**Table of effective hole mass and effective electron mass for crystals of four elements**

For 8 crystals of four elements, the effective hole mass and effective electron mass were calculated with LDA, using GPAW 26.7.0. The table collects the results. The geometries are those obtained by relaxing each crystal with PBEsol. Unlike the other columns, the mean atomic mass comes from the chemical formula, not from the calculations.

```
crystal     structure  mean atomic mass (u)  hole mass (mₑ)  electron mass (mₑ)
TiSnPb2O6         R3m                 67.70           0.734               0.862
KAlSiO4          P31c                 22.59           1.862               0.485
Ba2ZrSnO6      P4/mmm                 58.06           1.220               0.316
KYSn2O6        P4/mmm                 46.14           1.529               0.223
K4Ag2BiAs        Amm2                 82.00           1.452               0.222
MgZnCd2Te4      P-4m2                103.11           0.201               0.085
Ga5InAs3P3         Cm                 65.09           0.138               0.067
AlIn4As2P3         Cm                 72.90           0.100               0.042
```

Of all entries, KAlSiO4 shows the largest effective hole mass and AlIn4As2P3 the smallest effective hole mass. As a rule, though not without exceptions, a larger effective electron mass goes with a larger effective hole mass in this table. The tendency does not hold for TiSnPb2O6 and KYSn2O6. The effective electron mass of TiSnPb2O6 is larger (0.862 mₑ against 0.223 mₑ), but its effective hole mass is smaller (0.734 mₑ against 1.529 mₑ). A mean effective hole mass of 1.614 mₑ holds for the 3 crystals that contain potassium, against 0.479 mₑ for the rest.